Using SevenNet-0 as implemented in SevenNet, we computed the longitudinal speed of sound and bulk modulus of 7 crystals that contain carbon. The table below summarizes these values.

| crystal | structure | longitudinal speed of sound (km/s) | bulk modulus (GPa) |
|---|---|---|---|
| TiC | rock salt | 9.97 | 271.5 |
| Hf4C3N | Pm-3m | 5.91 | 257.5 |
| Ta2CO | P-6m2 | 4.61 | 234.2 |
| Zr2TlC | P6_3/mmc | 4.21 | 103.1 |
| LaCN2F | Cmcm | 5.36 | 94.3 |
| GdCN2F | Cmcm | 4.89 | 86.5 |
| Ag4GeCS6 | Cm | 1.98 | 11.0 |

As a rule, though not without exceptions, a higher longitudinal speed of sound goes along with a higher bulk modulus in this set. Compare LaCN2F with Ta2CO. The longitudinal speed of sound is higher for LaCN2F (5.36 km/s against 4.61 km/s), but the bulk modulus of LaCN2F is lower (94.3 GPa against 234.2 GPa). Another case that runs against the trend involves GdCN2F and Zr2TlC. Although the longitudinal speed of sound of GdCN2F is higher (4.89 km/s versus 4.21 km/s), its bulk modulus (86.5 GPa) is lower than that of Zr2TlC (103.1 GPa). The longitudinal speed of sound ranges from 1.98 km/s for Ag4GeCS6 up to 9.97 km/s for TiC.